# Computed values for point defects in crystals that contain fluorine: substitution energy, distance to the site's neighbours and change in volume per atom

This table lists the substitution energy, distance to the site's neighbours and change in volume per atom of 9 point defects in crystals that contain fluorine. All values were calculated with SevenNet-l3i5 in SevenNet 0.13.0.

| crystal | crystal structure | defect | substitution energy (eV) | mean distance to neighbours (Å) | change in volume (%) |
|---|---|---|---|---|---|
| Cs2RbF3 | Fmmm | Se-doped, −1.2% biaxial strain in the (110) plane, cell of 30 atoms | 4.8 | 3.2832 | 2.496 |
| CaF2 | fluorite | S-doped, cell of 24 atoms | 6.6 | 2.5901 | 6.221 |
| NaF | rock salt | O-doped, cell of 32 atoms | 4.7 | 2.4120 | 1.611 |
| PbClF | Pmmn | O-doped, −2% biaxial strain in the (100) plane, cell of 24 atoms | 2.9 | 2.3833 | 0.028 |
| SrF2 | fluorite | Y-doped, cell of 24 atoms | 1.3 | 2.3626 | −2.585 |
| MgF2 | rutile | O-doped, cell of 24 atoms | 4.1 | 2.0625 | 0.800 |
| CaSnF6 | R-3 | Sb-doped, cell of 32 atoms | 1.5 | 2.0193 | 1.471 |
| LiPtF6 | R-3 | Sb-doped, cell of 32 atoms | −6.8 | 1.9201 | 2.130 |
| AlF3 | Cmcm | Si-doped, cell of 24 atoms | 4.3 | 1.7494 | −2.207 |

The distance to the site's neighbours and the substitution energy tend to rise together in this table. A crystal with a larger distance to the site's neighbours will most often have a higher substitution energy. A few may break the pattern. Not every pair follows the trend. For Y-doped SrF2 the distance to the site's neighbours is 2.3626 Å and the substitution energy is 1.3 eV. For Si-doped AlF3 they are 1.7494 Å and 4.3 eV. So Y-doped SrF2 has the larger distance to the site's neighbours, but its substitution energy is lower.

The defect energies refer to exchange of atoms with the pure elements. The defects themselves are neutral.